### Band gaps of crystals of four elements

The following 10 crystals of four elements are listed with their band gaps, as calculated with GLLB-SC in the program GPAW. The geometries come from an earlier relaxation with PBE. The mean atomic mass in the table is not a result of the calculations but follows directly from the chemical formula. These calculations say nothing about whether each crystal can be made, and some of the crystals exist only on paper.

| crystal | mean atomic mass (u) | band gap (eV) |
|---|---|---|
| Li16Nb2N8O (R-3) | 15.7 | 6.05 |
| SiGe3Sn2N8 (C2) | 42.5 | 2.34 |
| Sr2HfTiO6 (I4/m) | 49.8 | 4.94 |
| ZrHf2TiO8 (I-42m) | 52.0 | 5.63 |
| Ba2TiSnO6 (Fm-3m) | 53.7 | 4.79 |
| ZrTiPb2O6 (Imm2) | 64.9 | 4.18 |
| Zn4TeSe2S (I-42m) | 72.4 | 2.12 |
| Zn4TeSe2S (Pm) | 72.4 | 1.30 |
| Ti3Pt3SiGe2 (P3m1) | 100.2 | 1.43 |
| BaZrAg2Te4 (Cmm2) | 119.3 | 2.17 |

As a rule, a larger band gap goes with a lower mean atomic mass, though the pattern is not strict. The trend does not hold everywhere. Compared with Zn4TeSe2S (Pm), BaZrAg2Te4 has a larger band gap (2.17 eV against 1.30 eV), but its mean atomic mass is higher (119.3 u against 72.4 u). On average, the band gap is 5.12 eV for the 5 crystals that contain oxygen and 1.87 eV for the rest.